Point defects in crystals that contain indium: calculated distance to the site's neighbours and change in volume per atom

I calculated the distance to the site's neighbours and change in volume per atom of 6 point defects in crystals that contain indium with PW91 in SIESTA and list the results in the table below.

| crystal | crystal structure | defect | mean distance to neighbours (Å) | change in volume (%) |
|---|---|---|---|---|
| InSb | zinc blende | Sn-doped, cell of 32 atoms | 2.8339 | 0.0 |
| GaIn4Te5 | R-3m | 6.67% Br | 3.2472 | 0.6 |
| AlIn5Sb6 | Cm | 6.67% Cd | 2.8339 | -0.2 |
| ScInN2 | I4_1/amd | 25% Cd | 2.3892 | 0.4 |
| AlIn2As3 | P3m1 | Sn-doped, cell of 24 atoms | 2.7612 | 3.1 |
| Sr2InPd2 | C2/c | 25% Ag | 2.8826 | 2.8 |

Sorting the crystals by change in volume per atom reveals no clear pattern in the distance to the site's neighbours. Of all entries, GaIn4Te5 with 6.67% Br has the largest distance to the site's neighbours (3.2472 Å) and ScInN2 with 25% Cd the smallest (2.3892 Å).